**Calculated distance to the site's neighbours and change in volume per atom for indium-doped crystals**

Each row below is one of 6 indium-doped crystals, with its distance to the site's neighbours and change in volume per atom as calculated by VASP using r2SCAN.

```
crystal  crystal structure                      defect  mean distance to neighbours (Å)  change in volume (%)
Sc5AlN6               C2/m  In-doped, cell of 24 atoms                            2.284                  0.93
Si3Ge                   Pm  In-doped, cell of 24 atoms                            2.536                  1.98
Ga2HgS4                I-4  In-doped, cell of 35 atoms                            2.557                  1.49
SnSeS               I4_1md  In-doped, cell of 24 atoms                            2.703                 -0.21
Cd2TeSe                R3m  In-doped, cell of 28 atoms                            2.764                  1.29
ScTe             NiAs type  In-doped, cell of 36 atoms                            3.112                  1.89
```

If you sort by distance to the site's neighbours, In-doped ScTe comes out on top with 3.112 Å, while In-doped Sc5AlN6 sits at the bottom with 2.284 Å. The change in volume per atom does not follow the distance to the site's neighbours in any obvious pattern within this set.